# Films that contain ruthenium and their work function and density of states near the Fermi level

For 16 films that contain ruthenium, the work function and density of states near the Fermi level were calculated with PBE, using GPAW, and the results are collected in the following table.

```
crystal,crystal structure,film,work function (eV),DOS within 0.2 eV of the Fermi level (states/eV per atom)
ScRu(110),CsCl type,18.2 Å,4.1,0.998
TiAlAgRu(110),F-43m,4.4 Å,4.3,0.888
TiTaCoRu(110),–,"9 Å, Co at the surface",4.2,0.781
NiPd2RuGe2(001),P-4m2,13.0 Å,4.7,0.966
RuRe(10-10),P-3m1,4.8 Å,4.8,1.253
Zr3Ru2WSi3(010),Amm2,17.8 Å,3.9,0.546
Ti2RuRe(110),Heusler,6.6 Å,4.7,1.200
FeNi2Ru(101),–,"8 Å, Ru at the surface",5.2,1.138
NiRu(11-20),R-3m,7.9 Å,4.5,1.880
Rh4Ru3(100),C2/m,4.5 Å,4.7,1.600
AlRuW(11-20),P3m1,4.2 Å,4.0,0.988
CoRuSi2(110),P4/mmm,8.2 Å,4.8,0.409
YRuBi(110),half-Heusler,11.8 Å,3.5,1.209
ZnRuB4(110),Pmm2,7.3 Å,4.4,0.267
Al2Ni5Ru3(110),–,"9 Å, Al at the surface",4.4,1.033
RuMoN2(11-20),P6_3/mmc,4.3 Å,4.3,0.813
```

The largest work function is found for FeNi2Ru(101) and the smallest for YRuBi(110). No clear connection between the work function and the density of states near the Fermi level can be seen among these crystals. For the 4 crystals that contain nickel, the work function averages 4.7 eV, against 4.3 eV for the other crystals.